The ionisation energy and band gap reported here for 19 films that contain nitrogen are calculated values. They were obtained with Quantum ESPRESSO, using PBEsol.

| crystal | crystal structure | film | ionisation energy (eV) | band gap (eV) |
|---|---|---|---|---|
| Sc4AlN5(110) | I4/m | 9.8 Å | 3.58 | 0.726 |
| Ga4SbAsN2(11-20) | – | 7 Å, Sb at the surface | 4.73 | 0.549 |
| Al5Ga2N7(110) | – | 11 Å, Ga at the surface | 6.02 | 2.436 |
| Ca2HN(10-10) | P-3m1 | 15.0 Å | 1.99 | 0.610 |
| In2B2P3N(11-20) | – | 7 Å, N at the surface | 4.60 | 0.472 |
| In3As2N(100) | Imm2 | 4.0 Å | 5.27 | 1.542 |
| NaLiAsPN4(100) | I-4 | 12.4 Å | 4.53 | 1.191 |
| Al2GaP2N(11-20) | P3m1 | 3.6 Å | 5.67 | 1.806 |
| GaN(10-10) | – | 8 Å, Ga at the surface | 5.74 | 1.649 |
| GaInN2(11-20) | P3m1 | 8.4 Å | 5.44 | 0.753 |
| ScAlInN3(11-20) | P3m1 | 9.4 Å | 4.24 | 0.397 |
| Ca2AuN(110) | Cmcm | 3.4 Å | 2.65 | 0.580 |
| TaNO(110) | P2_1/c | 3.5 Å | 5.74 | 1.698 |
| AlGa2N3(010) | Immm | 8.3 Å | 4.59 | 0.919 |
| Ti2N2O(010) | Cmc2_1 | 9.0 Å | 4.72 | 2.068 |
| GaInAsN(11-20) | P3m1 | 5.6 Å | 5.14 | 0.460 |
| GaNO4(100) | I-4 | 9.1 Å | 7.70 | 3.076 |
| Ga2AsN(010) | Cm | 16.0 Å | 5.16 | 1.018 |
| CdCN2(110) | I-42d | 10.3 Å | 6.00 | 2.201 |

Where the band gap is larger, the ionisation energy is mostly higher too. Counter to this tendency, the ionisation energy of Sc4AlN5(110) (3.58 eV) is lower than that of GaInAsN(11-20) (5.14 eV), even though the band gap of Sc4AlN5(110) is larger (0.726 eV vs 0.460 eV). The mean band gap amounts to 2.281 eV for the 3 crystals that contain oxygen and to 1.082 eV for all other crystals in the table. The band gap is largest for GaNO4(100) (3.076 eV) and smallest for ScAlInN3(11-20) (0.397 eV).